Calculated volume per atom and formation energy for crystals that contain ruthenium

For this part of the report we calculated the volume per atom and formation energy of 12 crystals that contain ruthenium using WC in Quantum ESPRESSO 7.5, and the results are collected in the table. Unlike the other columns, the mean atomic mass is taken from the formula and not from the calculations.

| crystal | mean atomic mass (u) | volume per atom (Å³) | formation energy (eV/atom) |
|---|---|---|---|
| TiRuSi2 (P4/mmm) | 51 | 13.37 | −0.50 |
| ZrRuSi2 (P4/mmm) | 62 | 14.94 | −0.46 |
| RuSi (P2_13) | 65 | 13.00 | −0.68 |
| RuSi (zinc blende) | 65 | 18.27 | 0.35 |
| LaRu2BiO6 (R32) | 65 | 12.08 | −1.58 |
| TiNbAl2Ru4 (P4/mmm) | 75 | 14.08 | −0.70 |
| TaRuC2 (P-6) | 77 | 11.09 | 0.37 |
| RhRu7 (P-6m2) | 101 | 13.47 | 0.00 |
| ZrRu2Sn (Heusler) | 103 | 16.44 | −0.60 |
| PtRu7 (P-6m2) | 113 | 13.67 | 0.00 |
| NiPtRu2 (P3m1) | 114 | 13.26 | 0.04 |
| TaRu3 (Cu3Au type) | 121 | 14.40 | −0.18 |

Comparing the volume per atom with the mean atomic mass does not show a clear pattern for these crystals. Although TiRuSi2 and NiPtRu2 are very close in volume per atom, at 13.37 Å³ and 13.26 Å³, their mean atomic masses of 51 u and 114 u are far apart.